A table of change in volume per atom and distance to the site's neighbours for point defects in crystals that contain selenium

For each of 8 point defects in crystals that contain selenium, we calculated the change in volume per atom and distance to the site's neighbours with MACE-MPA-0+D3(BJ), using MACE, and the results are collected in the table below.

\begin{tabular}{lrrrr}
\hline
crystal & crystal structure & defect & change in volume (\%) & mean distance to neighbours (Å) \\
\hline
Zn8SeS7 & P3m1 & 14.3\% Cl & 2.0 & 2.53 \\
W2SeS3 & P-6m2 & 25\% Ta & 1.4 & 2.45 \\
ScAsTeSe2 & R3m & I-doped, cell of 35 atoms & 1.1 & 2.94 \\
GaInSe2 & P-3m1 & Cd-doped, −1.2\% biaxial strain in the (0001) plane, cell of 32 atoms & 0.6 & 2.67 \\
Sb4Te3Se3 & P1 & Bi-doped, cell of 30 atoms & -0.5 & 3.10 \\
ZrSe2 & CdI2 type & 25\% Lu, +0.75\% biaxial strain in the (0001) plane & -0.6 & 2.76 \\
InSe & P6\_3/mmc & Mn-doped, cell of 32 atoms & -0.9 & 2.57 \\
Cu2ZnSnSe4 & I-4 & Al-doped, cell of 32 atoms & -1.6 & 2.41 \\
\hline
\end{tabular}

The change in volume per atom and the distance to the site's neighbours seem to vary independently in this set of crystals, with no clear pattern linking them. The change in volume per atom ranges from -1.6 % for Al-doped Cu2ZnSnSe4 up to 2.0 % for Zn8SeS7 with 14.3% Cl.